Calculated values of mean nearest-neighbour distance and work function for 12 films with (110) faces follow. Method: PBEsol. Program: VASP.

| crystal | crystal structure | film | mean nearest-neighbour distance (Å) | work function (eV) |
|---|---|---|---|---|
| In2Pb3Bi5(110) | – | 12 Å, In at the surface | 3.346 | 3.85 |
| LaSb2(110) | Cmce | 6.6 Å | 3.036 | 3.77 |
| SnSb(110) | rock salt | 12.9 Å | 2.941 | 4.38 |
| MgAgSb(110) | half-Heusler | 11.4 Å | 2.752 | 4.22 |
| TaMo(110) | CsCl type | 18.1 Å | 2.738 | 4.69 |
| CuAu(110) | – | 10 Å, Au at the surface | 2.637 | 4.92 |
| CaAlPd2(110) | – | 9 Å, Ca at the surface | 2.603 | 2.80 |
| AlCo(110) | CsCl type | 6.0 Å | 2.415 | 4.90 |
| FeCo2Pt(110) | – | 8 Å, Pt at the surface | 2.413 | 5.32 |
| Fe2CoPd(110) | P4/mmm | 3.8 Å | 2.372 | 4.74 |
| Ni(110) | fcc | 6.1 Å | 2.366 | 4.65 |
| LaC2(110) | I4/mmm | 16.5 Å | 1.737 | 2.49 |

Of all entries, FeCo2Pt(110) shows the largest work function (5.32 eV) and LaC2(110) the smallest work function (2.49 eV). Across these crystals, the mean nearest-neighbour distance does not follow the work function in any clear way. Mean work function: 4.99 eV for the 3 crystals that contain cobalt, 3.97 eV for the rest.